Consider the following 6 crystals of space group P4/nmm. Their band gaps were calculated using GPAW 26.7.0 at the PBEsol level, and the results are given in the table. It should be borne in mind that the atomic positions and cell shapes come from a prior relaxation with r2SCAN. The mean atomic mass listed here is fixed by the formula and is not part of the computed data.

```
crystal,band gap (eV),mean atomic mass (u)
GaIrRe6,0.0,172
NaAgSe,0.2,70
KCdSb,0.0,91
MgHF,1.0,15
SrHF,2.6,36
CaHF,2.4,20
```

Crystals with a higher mean atomic mass tend, on the whole, to have a smaller band gap. Compare SrHF with MgHF. The mean atomic mass of SrHF is higher (36 u against 15 u), while its band gap is larger (2.6 eV against 1.0 eV). Of the crystals listed, 3 contain fluorine. Their mean band gap is 2.0 eV, against 0.1 eV for the others.